Table of maximum shift of a host atom and outward shift of the neighbours: point defects in crystals that contain arsenic

Calculated values of maximum shift of a host atom and outward shift of the neighbours are given below for 12 point defects in crystals that contain arsenic. All calculations used PBEsol and were run in GPAW 26.7.0.

| crystal | crystal structure | defect | max. shift of a host atom (Å) | mean outward shift of neighbours (Å) |
|---|---|---|---|---|
| AlGaSbAs | P3m1 | Ga-on-Al antisite, cell of 36 atoms | 0.019 | 0.00 |
| Ga3InAs4 | R3m | As-on-In antisite, cell of 32 atoms | 0.042 | 0.00 |
| Ga3AlAs4 | I222 | Al-on-As antisite, +0.5% biaxial strain in the (100) plane, cell of 32 atoms | 0.121 | 0.06 |
| Ca2AsCl | P3m1 | Ca vacancy (4-fold site), +1.5% biaxial strain in the (0001) plane, cell of 35 atoms | 0.126 | 0.00 |
| Ga6SbAs5 | Cm | Sb-on-As antisite (site 3 of 5), cell of 24 atoms | 0.127 | 0.10 |
| AlGa2As3 | P3m1 | As-on-Al antisite, cell of 24 atoms | 0.127 | 0.11 |
| Al5As4P | R3m | As-on-Al antisite (site 3 of 5), cell of 40 atoms | 0.142 | 0.12 |
| Al6AsP5 | P3m1 | Al vacancy (site 5 of 6), cell of 35 atoms | 0.153 | -0.14 |
| AlInAsP | R3m | Al-on-P antisite (next to 1 Al and 3 In), cell of 32 atoms | 0.221 | 0.10 |
| AlIn5As5P | Cm | P-on-In antisite (site 3 of 5), cell of 24 atoms | 0.244 | -0.17 |
| BAs | zinc blende | As-on-B antisite, cell of 54 atoms | 0.311 | 0.31 |
| GaAlAs2 | Cm | As vacancy (site 2 of 6), cell of 35 atoms | 0.392 | -0.28 |

In this table there is no clear relationship between outward shift of the neighbours and maximum shift of a host atom. Of the crystals listed, the As vacancy in GaAlAs2 has the largest maximum shift of a host atom (0.392 Å) and the Ga-on-Al antisite in AlGaSbAs the smallest (0.019 Å).